### Crystals that contain scandium: density, maximum zone-centre phonon frequency without LO shift and minimum optical phonon frequency

I calculated the density, maximum zone-centre phonon frequency without LO shift and minimum optical phonon frequency of 8 crystals that contain scandium with SevenNet-l3i5+D3(BJ), using SevenNet 0.13.0, and the table lists the results.

```
crystal        structure  density (g/cm³)  max. phonon at Γ, no LO shift (cm⁻¹)  min. optical phonon at Γ (cm⁻¹)
ScPdSb      half-Heusler            7.280                                   220                           172.21
ScPdAs      half-Heusler            6.560                                   235                           175.40
ScInO3                Cm            5.393                                   637                            54.58
La2Sc2N3F3            Pm            5.195                                   663                            56.71
ScAlCu2O4           C2/m            4.812                                   716                            97.83
Sc2ZrGeO7         Cmc2_1            4.628                                   784                           -86.23
Sc4AlN5             C2/m            4.301                                   698                           172.04
ScBe2N2Cl          P-6m2            3.458                                   781                            81.00
```

Of the crystals listed, ScPdSb has the highest density, 7.280 g/cm³, and ScBe2N2Cl the lowest, 3.458 g/cm³. I see a general tendency for the density to be lower in crystals whose maximum zone-centre phonon frequency without LO shift is higher. The density of ScAlCu2O4 is higher than that of Sc4AlN5 (4.812 g/cm³ against 4.301 g/cm³), even though ScAlCu2O4 has the higher maximum zone-centre phonon frequency without LO shift (716 cm⁻¹ against 698 cm⁻¹).

A negative entry in the phonon table is not a true negative frequency but an imaginary one, and it tells me that the structure cannot be stable in this form. Some of these crystals exist only on paper, and calculations like these do not show whether all of them can be made.